Table of lattice parameter a and formation energy for crystals of space group Pm-3m that contain selenium

This page collects the calculated lattice parameter a and formation energy of 8 crystals of space group Pm-3m that contain selenium, obtained with r2SCAN in VASP.

```
crystal,a (Å),formation energy (eV/atom)
ZnPb3Se4,6.0146,-0.5212
Ca3MgSe4,5.8447,-2.0577
Ca3ZnSe4,5.8218,-1.7869
Zn3PbSe4,5.5715,-0.4220
Te3Se5,5.9212,0.1845
Ba3GeSe4,6.4965,-1.6441
Mg4Se3S,5.4000,-1.5002
SnPb3Se4,6.1425,-0.6016
```

Of all entries, Te3Se5 has the highest formation energy (0.1845 eV/atom) and Ca3MgSe4 the lowest formation energy (-2.0577 eV/atom). The lattice parameter a says little about the formation energy in this set of crystals.